For 10 crystals of space group P4/nmm, we calculated the volume per atom and density of states near the Fermi level with HSE06, using the unnamed code, and collect the results in the following table.

| crystal | volume per atom (Å³) | DOS within 0.2 eV of the Fermi level (states/eV per atom) |
|---|---|---|
| NiIrGe | 13.00 | 0.607 |
| NiPdGe | 13.39 | 0.130 |
| NiPtGe | 13.44 | 0.103 |
| AlCu2 | 13.69 | 0.286 |
| TaVSi | 15.35 | 0.513 |
| InCu2 | 16.01 | 0.284 |
| Cu2Sn | 16.05 | 0.255 |
| TaWGe | 16.30 | 0.537 |
| CrWAsO | 17.52 | 0.230 |
| HfTaSi | 17.76 | 0.306 |

For these crystals, the density of states near the Fermi level and the volume per atom appear to vary independently of each other. At the two ends of the range in density of states near the Fermi level are NiIrGe, with 0.607 states/eV per atom, and NiPtGe, with 0.103 states/eV per atom. For the 3 crystals that contain tantalum, the mean density of states near the Fermi level comes to 0.452 states/eV per atom. The other crystals give a mean of 0.271 states/eV per atom.